**Maximum gap near the Fermi level, distance to the site's neighbours and change in volume per atom of point defects in crystals that contain selenium**

This table holds 14 point defects in crystals that contain selenium. Each row gives the maximum gap near the Fermi level, distance to the site's neighbours and change in volume per atom, calculated with r2SCAN+rVV10 in VASP 6.6.1.

```
crystal      crystal structure                                                                defect  max. gap near the Fermi level (eV)  mean distance to neighbours (Å)  change in volume (%)
PbSe                 rock salt                                                                 25% I                                 0.6                           3.2159                   7.6
SnSb2Te2Se2                R3m                                            Bi-doped, cell of 28 atoms                                 0.3                           2.9891                  -0.2
ScGe2SbSe5                P3m1                                                                 5% Cl                                 0.7                           2.6619                   0.6
Ga2TeSe                 P6_3mc  Bi-doped, +0.8% biaxial strain in the (0001) plane, cell of 32 atoms                                 0.4                           2.7072                  -0.4
MgZnSe2                   P3m1                                                                25% Ga                                 1.6                           2.5647                   0.6
HfSe2                CdI2 type                                            Mo-doped, cell of 27 atoms                                 0.5                           2.6250                  -1.7
GeSe                      Pnma                                                              12.5% Pt                                 0.5                           2.4319                  -2.9
GeSnSeS                     Pm                                                                25% Bi                                 0.3                           2.9045                   2.7
SnSe2                CdI2 type                                            Pd-doped, cell of 27 atoms                                 0.9                           2.5431                  -1.6
Mo2Te3Se                  Pmm2                                            Sb-doped, cell of 24 atoms                                 0.6                           2.7725                  -0.5
HgSe                    P3_221                                            Mn-doped, cell of 24 atoms                                 0.7                           2.5319                  -1.7
WMoTeSe3                  P3m1                                            Cr-doped, cell of 24 atoms                                 0.4                           2.4682                  -0.8
ZrSe2                CdI2 type                                            Te-doped, cell of 27 atoms                                 0.8                           2.7642                   1.2
GeBi4Se7                 P-3m1                                            Sn-doped, cell of 36 atoms                                 0.2                           2.8888                  -0.7
```

PbSe with 25% I has the largest change in volume per atom in the table, at 7.6 %. GeSe with 12.5% Pt has the smallest, at -2.9 %. As a rule, a larger distance to the site's neighbours comes with a larger change in volume per atom. The rule is a tendency, not a law. MgZnSe2 with 25% Ga has a distance to the site's neighbours of 2.5647 Å and a change in volume per atom of 0.6 %. Sn-doped GeBi4Se7 has a larger distance to the site's neighbours, 2.8888 Å. Its change in volume per atom, -0.7 %, is nonetheless smaller. This pair goes against the trend.